## Crystals of space group I-4: formation energy, mean nearest-neighbour distance and band gap

For 14 crystals of space group I-4, we calculated the formation energy, mean nearest-neighbour distance and band gap with PBE in VASP, and the results are gathered in the table below. The mean atomic mass follows from the formula and does not depend on the calculations.

```
crystal     formation energy (eV/atom)  mean nearest-neighbour distance (Å)  band gap (eV)  mean atomic mass (u)
HfWS4                          -0.5572                               2.2953            0.0                    82
Ta2GeSnO8                      -2.0972                               1.9257            0.6                    57
PtWS4                          -0.1813                               2.2481            0.0                    85
MgTiCu2Te4                     -0.3979                               2.6401            0.5                    89
SiO2                           -2.8089                               1.6237            5.6                    20
Ga5AsP4                        -0.4051                               2.3926            1.3                    55
VBi2PO8                        -1.9357                               1.7830            2.3                    52
Ca2WMoO8                       -2.6164                               1.9114            3.6                    41
HfTiV4H8                       -0.2928                               1.8249            0.0                    31
VInHg2As4                       0.0744                               2.4946            0.0                   108
GeSn5N8                         0.3100                               1.9956            0.2                    56
CaMgNi4O8                      -1.3478                               1.9085            0.2                    31
Si5GeN8                        -0.8250                               1.7581            3.6                    23
LiAlSn2P4                      -0.2952                               2.4400            1.1                    49
```

The mean band gap is 2.5 eV among the 5 crystals that contain oxygen and 0.7 eV among the rest. There is a general tendency for the band gap to be smaller in crystals whose formation energy is higher. An exception appears with LiAlSn2P4 and CaMgNi4O8. The band gap of LiAlSn2P4 is larger (1.1 eV, against 0.2 eV for CaMgNi4O8), even though LiAlSn2P4 has the higher formation energy (-0.2952 eV/atom, against -1.3478 eV/atom).